Here we look at 12 point defects in crystals that contain gallium. For each one the table gives outward shift of the neighbours, maximum shift of a host atom and defect formation energy, calculated with MACE-MPA-0 using MACE.

```
crystal	crystal structure	defect	mean outward shift of neighbours (Å)	max. shift of a host atom (Å)	defect formation energy (eV)
Ga5BP6	P3m1	B-on-Ga antisite (site 2 of 5), cell of 36 atoms	-0.27	0.298	1.240
Ga2NiS4	–	Ga vacancy, sheet, cell of 27 atoms	-0.21	0.362	2.362
GaInAs2	R3m	Ga vacancy, cell of 27 atoms	-0.18	0.310	1.916
ScGaN2	P3m1	Ga-on-Sc antisite, cell of 36 atoms	-0.09	0.098	2.373
Ga2RhRu	Heusler	Rh vacancy, cell of 31 atoms	-0.06	0.064	1.710
Al2GaN3	Cm	Al-on-Ga antisite (site 1 of 2), cell of 36 atoms	-0.05	0.064	-1.881
GaAlP2	R3m	Al-on-Ga antisite, cell of 28 atoms	0.00	0.010	-0.410
Sc2GaIn2N5	Cm	In-on-Sc antisite (site 1 of 2), cell of 30 atoms	0.04	0.058	4.574
Al2GaAs2P	P3m1	As-on-Ga antisite, cell of 24 atoms	0.05	0.062	1.592
GaInTe2	–	In vacancy (site 2 of 2), sheet, cell of 35 atoms	0.08	0.999	2.208
Al2GaP3	P3m1	Al-on-P antisite (next to 4 Al), cell of 24 atoms	0.12	0.123	3.053
RbHf2GaO6	P4/mmm	O vacancy (4-fold site), cell of 29 atoms	0.22	0.890	2.179
```

For the outward shift of the neighbours, the two ends of the range are the O vacancy in RbHf2GaO6 and the B-on-Ga antisite in Ga5BP6. The O vacancy in RbHf2GaO6 sits at the top with 0.22 Å, and the B-on-Ga antisite in Ga5BP6 sits at the bottom with -0.27 Å. The outward shift of the neighbours and the defect formation energy show no clear relation in this table. All defects here carry no charge, and their energies refer to atoms exchanged with the pure elements.